The following entries cover 10 crystals of four elements. Their bulk modulus, elastic constant C44 and elastic constant C11 are calculated values, obtained with PBEsol in VASP.

| crystal | structure | bulk modulus (GPa) | C44 (GPa) | C11 (GPa) |
|---|---|---|---|---|
| Mg3HgSeS3 | P3m1 | 56 | 14 | 80 |
| Zn2CdTeS2 | P3m1 | 61 | 20 | 97 |
| InAgHg2Te4 | I-42m | 43 | 20 | 54 |
| CaMg2BiAs | P3m1 | 45 | 33 | 84 |
| MgSnPbTe3 | P3m1 | 47 | 34 | 77 |
| Pt2Te2SeS | P3m1 | 73 | 43 | 182 |
| SrGaSiH | P3m1 | 56 | 44 | 154 |
| Ba2YBiO6 | Fm-3m | 127 | 60 | 256 |
| Y6GaInC2 | Fm-3m | 84 | 62 | 184 |
| HfTaAlC | P-6m2 | 178 | 134 | 338 |

No crystal in the table exceeds the bulk modulus of HfTaAlC, which is 178 GPa, and none falls below that of InAgHg2Te4, which is 43 GPa. Crystals with a higher bulk modulus tend to have a higher elastic constant C11 as well, although the relation is not strict. Compared with CaMg2BiAs, Mg3HgSeS3 has the higher bulk modulus (56 GPa against 45 GPa) and yet the lower elastic constant C11 (80 GPa against 84 GPa). Splitting the table gives a mean bulk modulus of 49 GPa for the 3 crystals that contain magnesium and of 89 GPa for all others.